Crystals with the hcp structure compared by lattice parameter c and volume per atom

The lattice parameter c and volume per atom of 10 crystals with the hcp structure were calculated with optB88-vdW, using CP2K 2026.2, and are collected in the table.

| crystal | c (Å) | volume per atom (Å³) |
|---|---|---|
| Ti | 4.6394 | 17.1 |
| Os | 4.3437 | 14.3 |
| Re | 4.4813 | 14.9 |
| Ru | 4.3022 | 13.8 |
| Sc | 5.1269 | 24.1 |
| Y | 5.6530 | 32.2 |
| Ta | 5.1447 | 18.7 |
| Au | 4.9006 | 18.0 |
| Lu | 5.3862 | 28.0 |
| Nb | 5.2614 | 18.8 |

Of all the entries, Y has the largest volume per atom, at 32.2 Å³. The smallest is that of Ru, at 13.8 Å³. There is a general tendency for the volume per atom to increase with the lattice parameter c. Compare Ta with Sc: the lattice parameter c is 5.1447 Å and 5.1269 Å respectively, so Ta has the larger lattice parameter c, yet its volume per atom is smaller (18.7 Å³ against 24.1 Å³).